Point defects in crystals that contain sulfur: gap between filled and empty levels and maximum atomic spin moment

The table lists the gap between filled and empty levels and maximum atomic spin moment of 8 point defects in crystals that contain sulfur, all calculated with LDA in CP2K 2026.2. We used structures already relaxed with PBE and did not relax them again.

| crystal | crystal structure | defect | gap between filled and empty levels (eV) | max. spin moment of an atom (μB) |
|---|---|---|---|---|
| ZnHgS2 | P3m1 | Hg vacancy (site 3 of 3), cell of 35 atoms | 0.00 | 0.000 |
| GaS | – | Ga-on-S antisite, sheet, cell of 36 atoms | 0.00 | 0.266 |
| AlInHgSe2S2 | C2 | Hg vacancy, cell of 34 atoms | 0.00 | 0.488 |
| Mg3Se2S | P3m1 | Sb-doped, cell of 24 atoms | 0.00 | 0.702 |
| CaSO4 | F-43m | S vacancy, cell of 23 atoms | 2.19 | 1.454 |
| Cr4AlCuS8 | F-43m | Co-doped, cell of 28 atoms | 0.15 | 3.217 |
| FeBiSO2 | P4mm | Fe-on-Bi antisite, cell of 30 atoms | 0.32 | 3.965 |
| MnS | R-3m | C interstitial, cell of 29 atoms | 0.31 | 4.436 |

A larger gap between filled and empty levels usually comes with a larger maximum atomic spin moment here, with some exceptions. The S vacancy in CaSO4 breaks this: its gap between filled and empty levels is larger than that of the C interstitial in MnS, 2.19 eV against 0.31 eV, yet its maximum atomic spin moment is smaller, 1.454 μB against 4.436 μB.